# Calculated density and volume per atom for a set of crystals that contain calcium

Calculations with PBE in VASP 6.6.1 provided the density and volume per atom of the 12 crystals that contain calcium collected in the following table. The mean atomic mass requires no calculation of the crystal, since it is fixed by the chemical formula. The volumes given by PBE are typically a little too large, and the resulting densities accordingly a little too low.

| crystal | mean atomic mass (u) | density (g/cm³) | volume per atom (Å³) |
|---|---|---|---|
| CaAl2Si6O16 (P1) | 20.7 | 2.3 | 15.08 |
| CaGaF3 (P4/nmm) | 33.4 | 3.4 | 16.23 |
| CaF (rock salt) | 29.5 | 2.6 | 18.73 |
| CaSi2 (CdI2 type) | 32.1 | 2.5 | 21.61 |
| Ca2P3 (P4/mbm) | 34.6 | 2.6 | 21.91 |
| Ca5Si2S2 (P-3m1) | 35.6 | 2.5 | 23.32 |
| Ca2Cu5 (F-43m) | 56.8 | 3.6 | 25.96 |
| CaTb2F2 (Fmmm) | 79.2 | 4.6 | 28.46 |
| CaLa2Cd3 (R-3m) | 109.2 | 6.2 | 29.30 |
| Ca4Zn3 (P6/mmm) | 50.9 | 2.8 | 30.41 |
| CaMgSc3 (cubic perovskite) | 39.9 | 2.1 | 31.33 |
| CaDyAs3 (P4mm) | 85.5 | 4.4 | 32.19 |

A larger volume per atom is, for the most part, accompanied by a higher mean atomic mass. CaMgSc3 and CaTb2F2 do not follow the tendency. The volume per atom is 31.33 Å³ for CaMgSc3 and 28.46 Å³ for CaTb2F2, so larger for CaMgSc3, while the mean atomic mass of CaMgSc3 (39.9 u) is lower than that of CaTb2F2 (79.2 u). Among the crystals in the table, 3 contain silicon. Their mean volume per atom is 20.00 Å³, compared with 26.06 Å³ for the remainder. The largest volume per atom in the table belongs to CaDyAs3, with 32.19 Å³. The smallest volume per atom is that of CaAl2Si6O16, with 15.08 Å³.